### Computed volume per atom and net spin moment per atom of crystals of space group Cmcm

The table below lists volume per atom and net spin moment per atom for 11 crystals of space group Cmcm. These are calculated values, obtained with PBE+U using VASP. The mean atomic mass column comes from the chemical formula alone, not from the calculations.

| crystal | mean atomic mass (u) | volume per atom (Å³) | net moment per atom (μB) |
|---|---|---|---|
| EuCd4Pd | 118.00 | 24.73 | 1.20 |
| Gd3GaCo3 | 102.61 | 19.52 | 2.92 |
| VTlCdO4 | 61.68 | 16.04 | 0.00 |
| GdFe2BC | 58.35 | 11.86 | 1.05 |
| La3MnSnO8 | 55.26 | 15.89 | 0.15 |
| Rb3CoPdO4 | 53.97 | 19.38 | 0.00 |
| Ba2CaCr2O7 | 44.23 | 13.48 | 0.33 |
| LiNiGeO4 | 28.89 | 10.48 | 0.32 |
| MnCrO4 | 28.49 | 13.47 | 0.83 |
| Na2CrOF4 | 23.75 | 14.82 | 0.25 |
| Na2Li2CrO4 | 19.54 | 11.89 | 0.22 |

At the top end of the volume per atom column sits EuCd4Pd with 24.73 Å³. At the bottom end sits LiNiGeO4 with 10.48 Å³. In most cases, a crystal whose mean atomic mass is higher also has a volume per atom that is larger. An example that does not fit is GdFe2BC against Na2CrOF4: 58.35 u against 23.75 u in mean atomic mass, but 11.86 Å³ against 14.82 Å³ in volume per atom, so the volume per atom of GdFe2BC is smaller. Likewise, LiNiGeO4 has a higher mean atomic mass than Na2Li2CrO4 (28.89 u and 19.54 u), while the volume per atom of LiNiGeO4, 10.48 Å³, is smaller than the 11.89 Å³ found for Na2Li2CrO4.